This table holds ionisation energy, band gap and electron affinity for 18 films with (0001) faces. The values come from HSEsol calculations in VASP. Crystal structures come from a prior relaxation with PBEsol.

| crystal | crystal structure | film | ionisation energy (eV) | band gap (eV) | electron affinity (eV) |
|---|---|---|---|---|---|
| Gd2SeO2(0001) | – | 12 Å, Se at the surface | 7.035 | 1.702 | 5.3 |
| SnO2(0001) | P3_221 | 10.4 Å | 8.628 | 3.319 | 5.3 |
| Mg2Pt3O8(0001) | R-3m | 14.5 Å | 8.180 | 2.989 | 5.2 |
| Te(0001) | P3_121 | 11.9 Å | 5.499 | 0.443 | 5.1 |
| Sn3N4(0001) | P6_3/m | 6.9 Å | 5.917 | 0.895 | 5.0 |
| Ge3N4(0001) | – | 8 Å, N at the surface | 6.816 | 1.936 | 4.9 |
| Ge15P2N18(0001) | – | 8 Å, P at the surface | 6.606 | 2.098 | 4.5 |
| Ge15As2N18(0001) | – | 8 Å, As at the surface | 6.411 | 2.002 | 4.4 |
| Ge15Sb2N18(0001) | – | 8 Å, Sb at the surface | 5.716 | 1.327 | 4.4 |
| SiO2(0001) | P3_121 | 10.9 Å | 9.649 | 5.344 | 4.3 |
| Ge(0001) | P6_3/mmc | 13.1 Å, H-capped | 4.741 | 0.870 | 3.9 |
| SrCd2As2(0001) | P-3m1 | 14.7 Å | 4.574 | 0.973 | 3.6 |
| Si3N4(0001) | P6_3/m | 7.3 Å | 6.675 | 3.216 | 3.5 |
| Lu2O3(0001) | P-3m1 | 11.4 Å | 7.727 | 5.284 | 2.4 |
| Li2MgPb(0001) | P6_3/mmc | 4.3 Å | 3.059 | 0.731 | 2.3 |
| Gd2O3(0001) | – | 12 Å, O at the surface | 7.077 | 5.168 | 1.9 |
| Al2O3(0001) | R-3c | 4.3 Å | 6.781 | 4.924 | 1.9 |
| MgGeO3(0001) | R-3 | 9.2 Å | 7.150 | 5.513 | 1.6 |

The ionisation energy tends to be higher where the band gap is larger. Compare Ge15P2N18(0001) and Gd2SeO2(0001): the band gap is 2.098 eV against 1.702 eV, the ionisation energy 6.606 eV against 7.035 eV, so Ge15P2N18(0001) combines a larger band gap with an ionisation energy that is lower.